Calculated elastic constant C44, shear modulus and elastic constant C13 of crystals that contain silicon

The elastic constant C44, shear modulus and elastic constant C13 of the 9 crystals that contain silicon in the following table are calculated values, obtained with MACE-MPA-0 as implemented in MACE. The column of mean atomic masses is taken from the formulas and does not come from the calculations.

```
crystal     structure  C44 (GPa)  shear modulus (GPa)  C13 (GPa)  mean atomic mass (u)
SiGe3Sn6          R3m      13.99                15.73         35                  95.8
HfSiC2           P3m1       1.35                22.82        100                  57.6
Si4Pb           I-4m2      28.50                25.86         51                  63.9
SmAuSi         P4/nmm      43.80                41.47         64                 125.1
NbSi2BiO8       I-4m2      56.57                61.70        135                  40.5
ZrSiO4          I-4m2      62.05                64.57        153                  30.6
Co6PdPtSi8         R3      79.35                84.07        162                  55.0
Mg2ZrSiO6          R3      76.78                86.73         58                  26.4
Si3N4            P31c     124.28               134.19        121                  20.0
```

The elastic constant C44 and the shear modulus tend to rise together: where the elastic constant C44 is higher, the shear modulus is mostly higher too. SiGe3Sn6 and HfSiC2 go against this: SiGe3Sn6 has the higher elastic constant C44 of the two (13.99 GPa against 1.35 GPa), yet its shear modulus is lower (15.73 GPa against 22.82 GPa). Of all the crystals in the table, Si3N4 shows the highest shear modulus (134.19 GPa) and SiGe3Sn6 the lowest (15.73 GPa).